Listed are 9 crystals of space group R3m that contain phosphorus with their density and isotopically pure lattice thermal conductivity at 300 K, as calculated by r2SCAN in the unnamed plane-wave code.

```
crystal      density (g/cm³)  lattice thermal conductivity at 300 K, single isotopes (W/(m K))
AlGa3P4                  3.7                                                             57.10
Al5As3P2                 3.2                                                             54.55
Ga4In3P7                 4.4                                                             36.61
Ga5As3P2                 4.9                                                             34.54
Ga3In2P5                 4.4                                                             31.48
In5As3P2                 5.2                                                             27.17
Ga5SbAs3P                5.2                                                             23.44
AlIn3As2P2               4.7                                                             22.65
Ga7Sb2As2P3              5.0                                                             19.66
```

With one element moved down its group and the rest kept, the density grows step by step (Al5As3P2 3.2 g/cm³, Ga5As3P2 4.9 g/cm³, In5As3P2 5.2 g/cm³). The density and the isotopically pure lattice thermal conductivity at 300 K tend to move in opposite directions, a higher density usually being accompanied by a lower isotopically pure lattice thermal conductivity at 300 K. An exception is seen for In5As3P2 and AlIn3As2P2: In5As3P2 has the higher density of the two (5.2 g/cm³ against 4.7 g/cm³), yet its isotopically pure lattice thermal conductivity at 300 K is higher (27.17 W/(m K) against 22.65 W/(m K)). A mean density of 3.9 g/cm³ is obtained for the 3 crystals that contain aluminium, compared with 4.9 g/cm³ for the rest.